The table below lists the gap between filled and empty levels and outward shift of the neighbours of 8 tin vacancies in crystals that contain selenium, all of which I calculated with PBE+D3(BJ) in GPAW 26.7.0.

| crystal | crystal structure | defect | gap between filled and empty levels (eV) | mean outward shift of neighbours (Å) |
|---|---|---|---|---|
| ZnSnSe2 | R3m | Sn vacancy, cell of 27 atoms | 0.00 | 0.02 |
| Sn2SeS3 | P3m1 | Sn vacancy (next to 6 S), −1% biaxial strain in the (0001) plane, cell of 23 atoms | 0.77 | -0.01 |
| SnSeS | P3m1 | Sn vacancy, cell of 26 atoms | 0.36 | -0.10 |
| SnSe2 | CdI2 type | Sn vacancy, cell of 26 atoms | 0.12 | -0.10 |
| TiSnSe4 | P3m1 | Sn vacancy, cell of 23 atoms | 0.04 | -0.22 |
| TiSn3Se8 | P-3m1 | Sn vacancy (site 2 of 2), cell of 35 atoms | 0.00 | -0.32 |
| Sn4Se7S | Pm | Sn vacancy (site 1 of 4), cell of 23 atoms | 0.18 | -0.40 |
| GeSn2Se6 | C2/m | Sn vacancy, cell of 26 atoms | 0.14 | -0.43 |

I compared the 3 crystals that contain sulfur with the remainder. Their mean gap between filled and empty levels is 0.44 eV, that of the others 0.06 eV. Sorting the crystals by outward shift of the neighbours brings no clear order into their gap between filled and empty levels.